Calculated formation energy, volume per atom and band gap on the k-point mesh for crystals of space group C2/c that contain oxygen

The formation energy, volume per atom and band gap on the k-point mesh of 10 crystals of space group C2/c that contain oxygen are tabulated below. I obtained them from calculations with PBE+U, carried out in VASP. Gaps under 0.1 eV are given as zero. The column with the mean atomic mass comes from the formula alone.

```
crystal    formation energy (eV/atom)  mean atomic mass (u)  volume per atom (Å³)  gap on the k-point mesh (eV)
Ba3CoPtO6                      −2.274                    69                 15.71                           2.3
CrFeAsO5                       −1.883                    33                 12.35                           2.0
Cs2Co3O4                       −1.313                    56                 17.27                           2.0
Ba3VRhO6                       −2.567                    60                 15.39                           1.8
CaTaCrO5                       −2.976                    44                 13.73                           1.5
MnCoGe2O6                      −1.958                    36                 11.88                           1.3
FeCuMo2O8                      −1.768                    37                 11.16                           0.5
CoNiCu2O4                      −1.033                    39                 10.05                           0.3
VMn2O5                         −2.124                    30                 10.97                           0.2
VAu2O3                         −1.267                    82                 15.77                           0.0
```

- Sorting the table by volume per atom puts most crystals in a similar order by mean atomic mass, so a larger volume per atom usually means a higher mean atomic mass.
- I find that CrFeAsO5 and CoNiCu2O4 break the tendency. CrFeAsO5 has the larger volume per atom (12.35 Å³ to 10.05 Å³), while its mean atomic mass, 33 u, is lower than that of CoNiCu2O4, 39 u.
- I find the largest volume per atom for Cs2Co3O4, 17.27 Å³, and the smallest volume per atom for CoNiCu2O4, 10.05 Å³.